# Calculated formation energy and Debye temperature for crystals that contain sulfur

Below are 8 crystals that contain sulfur. For each, formation energy and Debye temperature were computed with MACE-MPA-0 in MACE.

| crystal | structure | formation energy (eV/atom) | elastic Debye temperature (K) |
|---|---|---|---|
| Ca4Se3SO12 | Pm | -2.10 | 385.8 |
| NaLiS2 | P3m1 | -0.86 | 287.1 |
| Zn3Se2S | I-4m2 | -0.75 | 286.1 |
| Cd4SeS3 | Pm-3m | -0.50 | 268.0 |
| Zn6TeSe3S2 | Pm | -0.69 | 263.9 |
| Zn4TeSeS2 | P3m1 | -0.66 | 256.5 |
| GaAuS2 | P3m1 | -0.24 | 160.1 |
| SnPbSeS | Pmm2 | -0.49 | 157.9 |

At the top for formation energy stands GaAuS2, with -0.24 eV/atom. At the bottom stands Ca4Se3SO12, with -2.10 eV/atom. Where the Debye temperature is higher, the formation energy is mostly lower. One exception is Cd4SeS3. Its Debye temperature is higher than that of Zn6TeSe3S2, 268.0 K against 263.9 K. Yet its formation energy is higher, -0.50 eV/atom against -0.69 eV/atom. A calculation like this says nothing about synthesis. Some of these crystals exist only on paper.